For 8 crystals of three elements, the band gap, elastic constant C12 and formation energy were computed with PBE using GPAW 26.7.0, and the results are collected in the following table.

\begin{tabular}{lrrr}
\hline
crystal & band gap (eV) & C12 (GPa) & formation energy (eV/atom) \\
\hline
CsLi3S2 (P-3m1) & 2.678 & 6.7 & -1.035 \\
TiMoGe2 (P-6m2) & 0.000 & 85.5 & -0.244 \\
ScInN2 (R-3m) & 1.887 & 102.0 & -0.757 \\
VAlC2 (P3m1) & 0.000 & 214.3 & 0.153 \\
NaLiTe (P4/nmm) & 2.258 & 5.8 & -1.000 \\
NbAlRu2 (Heusler) & 0.000 & 146.3 & -0.642 \\
AlCuSe2 (I-42d) & 0.846 & 52.3 & -0.630 \\
CaV2O6 (Fm-3m) & 0.000 & 93.4 & -2.331 \\
\hline
\end{tabular}

The elastic constants C12 roughly run against the band gaps, with the lower elastic constants C12 found mostly among the crystals of larger band gap. Compare ScInN2 and TiMoGe2: the band gap is larger for ScInN2 (1.887 eV against 0.000 eV), whereas the elastic constant C12 of ScInN2 is higher (102.0 GPa against 85.5 GPa). This does not follow the tendency. The 3 crystals that contain aluminium have a mean elastic constant C12 of 137.6 GPa, against 58.7 GPa for the rest. The elastic constants C12 range from 5.8 GPa for NaLiTe to 214.3 GPa for VAlC2.

The band gaps given by PBE are typically below the measured values.